# Crystals that contain yttrium: calculated elastic constant C11, maximum zone-centre phonon frequency without LO shift and bulk modulus

For 8 crystals that contain yttrium, the table reports elastic constant C11, maximum zone-centre phonon frequency without LO shift and bulk modulus. All entries come from SevenNet-l3i5+D3(BJ) calculations run in SevenNet.

```json
[
  {"crystal": "KYI2F2", "structure": "R3m", "C11 (GPa)": 50.20, "max. phonon at Γ, no LO shift (cm⁻¹)": 464.3, "bulk modulus (GPa)": 30.08},
  {"crystal": "Y3SbO6", "structure": "R3", "C11 (GPa)": 186.53, "max. phonon at Γ, no LO shift (cm⁻¹)": 578.0, "bulk modulus (GPa)": 97.85},
  {"crystal": "Y2ScInO6", "structure": "R3", "C11 (GPa)": 267.61, "max. phonon at Γ, no LO shift (cm⁻¹)": 601.8, "bulk modulus (GPa)": 148.62},
  {"crystal": "Y3AlO6", "structure": "R3", "C11 (GPa)": 282.10, "max. phonon at Γ, no LO shift (cm⁻¹)": 636.9, "bulk modulus (GPa)": 145.48},
  {"crystal": "YAlN2", "structure": "P-6m2", "C11 (GPa)": 196.59, "max. phonon at Γ, no LO shift (cm⁻¹)": 650.2, "bulk modulus (GPa)": 150.95},
  {"crystal": "YGa2InO6", "structure": "P-3m1", "C11 (GPa)": 239.65, "max. phonon at Γ, no LO shift (cm⁻¹)": 651.8, "bulk modulus (GPa)": 166.45},
  {"crystal": "YAlN2", "structure": "P3m1", "C11 (GPa)": 203.13, "max. phonon at Γ, no LO shift (cm⁻¹)": 738.0, "bulk modulus (GPa)": 138.26},
  {"crystal": "YScAl2O6", "structure": "P-3m1", "C11 (GPa)": 268.05, "max. phonon at Γ, no LO shift (cm⁻¹)": 769.5, "bulk modulus (GPa)": 185.60}
]
```

Across the table, bulk modulus mostly increases along with maximum zone-centre phonon frequency without LO shift, so a higher maximum zone-centre phonon frequency without LO shift tends to mean a higher bulk modulus. Consider YAlN2 (P3m1) and Y2ScInO6. Although the maximum zone-centre phonon frequency without LO shift of YAlN2 (P3m1) is higher (738.0 cm⁻¹ against 601.8 cm⁻¹), its bulk modulus is lower: 138.26 GPa against 148.62 GPa.